Below are 7 crystals of space group P6_222. Their densities of states near the Fermi level come from PBE calculations carried out in GPAW. Only the mean atomic mass is taken from the formula. The other values are calculated.

| crystal | DOS within 0.2 eV of the Fermi level (states/eV per atom) | mean atomic mass (u) |
|---|---|---|
| NbGa2 | 0.708 | 77 |
| WPb2 | 0.693 | 199 |
| NbPb2 | 0.620 | 169 |
| VSi2 | 0.567 | 36 |
| NbGe2 | 0.424 | 79 |
| HfSn2 | 0.414 | 139 |
| TaGe2 | 0.375 | 109 |

Knowing the mean atomic mass of a crystal in this table says little about its density of states near the Fermi level. Of all entries, NbGa2 has the highest density of states near the Fermi level (0.708 states/eV per atom) and TaGe2 has the lowest (0.375 states/eV per atom).